The table lists the calculated mean nearest-neighbour distance, electron affinity and minimum direct gap of 12 films that contain oxygen, obtained with vdW-DF-cx in SIESTA.

```
crystal          crystal structure    film  mean nearest-neighbour distance (Å)  electron affinity (eV)  minimum direct gap (eV)
Li2O(311)             antifluorite  12.6 Å                                1.917                    1.37                     2.91
SiGeO4(010)                   Cmmm   9.3 Å                                1.818                    5.99                     1.58
Ba2SnO4(001)                I4/mmm  13.3 Å                                2.270                    1.10                     2.45
GeO2(100)                 P4_32_12  10.0 Å                                1.787                    5.52                     2.85
SnO2(001)                   rutile   8.0 Å                                2.044                    6.16                     0.26
KCaCO3F(11-20)               P-6m2  12.9 Å                                1.781                    1.34                     4.36
ZnWO4(010)                    P2/c  17.5 Å                                1.877                    4.27                     2.92
HfO2(100)                 P4_2/nmc   8.9 Å                                2.054                    1.75                     3.38
ZnO(001)                 rock salt   6.4 Å                                2.120                    3.88                     2.40
InGaZnO4(11-20)                R3m   8.2 Å                                1.965                    4.76                     1.46
TiSiO4(010)                   Cmmm   9.4 Å                                1.832                    6.74                     0.60
MgO(001)                 rock salt  10.5 Å                                2.124                    1.22                     3.84
```

Of all entries, KCaCO3F(11-20) has the largest minimum direct gap and SnO2(001) the smallest minimum direct gap, with 4.36 eV and 0.26 eV. Crystals with a larger electron affinity tend to have a smaller minimum direct gap. Against this tendency, HfO2(100) has a larger electron affinity than Ba2SnO4(001) (1.75 eV and 1.10 eV) and still a larger minimum direct gap (3.38 eV and 2.45 eV). GeO2(100) is a further exception: its electron affinity is larger than that of ZnO(001) (5.52 eV vs. 3.88 eV), yet its minimum direct gap is larger than that of ZnO(001) (2.85 eV vs. 2.40 eV).